# Calculated minimum direct gaps for crystals of space group R3m that contain oxygen

For 14 crystals of space group R3m that contain oxygen, we calculated the minimum direct gaps with GLLB-SC in GPAW, and the results are collected below. Before these calculations, all structures had been relaxed using PBEsol. Unlike the other columns, the mean atomic mass comes straight from the formula rather than from the calculations.

| crystal | mean atomic mass (u) | minimum direct gap (eV) |
|---|---|---|
| PbTiO3 | 60.61 | 3.701 |
| Sc2O3 | 27.58 | 6.456 |
| CaHfO2F2 | 48.09 | 7.743 |
| CuSbSeO | 70.07 | 1.780 |
| ScAlO3 | 23.99 | 7.364 |
| MgZnO2 | 30.42 | 3.857 |
| Al8C4S3O | 23.50 | 1.536 |
| KCNO | 20.28 | 9.006 |
| SrTiO3 | 36.70 | 4.421 |
| KNO3 | 20.22 | 5.575 |
| SrHfO3 | 62.82 | 7.109 |
| MgZnAl3GaO8 | 26.31 | 6.687 |
| SrZrO3 | 45.37 | 6.875 |
| Na2Li2SeO | 25.81 | 4.192 |

Set against each other, the mean atomic mass and the minimum direct gap of these crystals show no clear connection. The series SrTiO3 4.421 eV, SrZrO3 6.875 eV, SrHfO3 7.109 eV changes a single element down a group, and the minimum direct gap rises with each step.